**Electron affinity and mean nearest-neighbour distance in single layers that contain sulfur**

We calculated the electron affinity and mean nearest-neighbour distance of 6 single layers that contain sulfur. The method was vdW-DF-C09. The program was SIESTA. The results are collected in the table below.

| crystal | electron affinity (eV) | mean nearest-neighbour distance (Å) |
|---|---|---|
| GaS | 3.497 | 2.359 |
| GeS | 3.306 | 2.421 |
| Al2Ge2S5 | 5.362 | 2.522 |
| ZrHf2S6 | 5.268 | 2.537 |
| In2SeS | 4.488 | 2.581 |
| Sn3Se2S4 | 5.421 | 2.632 |

The mean nearest-neighbour distance is largest for Sn3Se2S4. Its value is 2.632 Å. The mean nearest-neighbour distance is smallest for GaS. Its value is 2.359 Å. There is a tendency in the table. Crystals with a larger electron affinity generally show a larger mean nearest-neighbour distance. It holds for most crystals, but not necessarily for all. Here is one exception. The electron affinity of Al2Ge2S5 is 5.362 eV, and that of In2SeS is 4.488 eV. So Al2Ge2S5 has the larger electron affinity. But the mean nearest-neighbour distance of Al2Ge2S5 is smaller: 2.522 Å, compared with 2.581 Å for In2SeS.